### Maximum gap near the Fermi level, change in volume per atom and distance to the site's neighbours of point defects in crystals that contain germanium from calculation

Below are 10 point defects in crystals that contain germanium. For each one, VASP calculations at the r2SCAN level give the maximum gap near the Fermi level, change in volume per atom and distance to the site's neighbours shown.

| crystal | crystal structure | defect | max. gap near the Fermi level (eV) | change in volume (%) | mean distance to neighbours (Å) |
|---|---|---|---|---|---|
| Ge2TeSe | P3m1 | Bi-doped, cell of 36 atoms | 0.5 | 1.28 | 3.09 |
| Ge3As4 | I-43d | Ce-doped, cell of 28 atoms | 0.2 | 2.08 | 2.88 |
| SiGe | Imm2 | 10% S | 0.7 | 2.17 | 2.86 |
| SiGe2Sn | P-4m2 | 25% Ga | 0.3 | -2.76 | 2.46 |
| CsGeI3 | R3m | 8.33% S | 0.9 | -5.85 | 2.39 |
| GeO2 | rutile | 6.25% F | 1.8 | 3.83 | 2.07 |
| TiSi2GeO8 | Immm | F-doped, cell of 36 atoms | 2.1 | 0.77 | 2.03 |
| Si2Ge3SnN8 | Pm | 12.5% C | 1.2 | 1.81 | 1.96 |
| NaLiGeTeO6 | R3 | V-doped, cell of 40 atoms | 2.0 | 0.42 | 1.94 |
| SiGeN2O | Cc | 25% Ga | 3.6 | 3.88 | 1.88 |

The maximum gap near the Fermi level and the change in volume per atom show no clear relation in this table. Of all entries, SiGeN2O with 25% Ga shows the largest change in volume per atom (3.88 %) and CsGeI3 with 8.33% S the smallest (-5.85 %).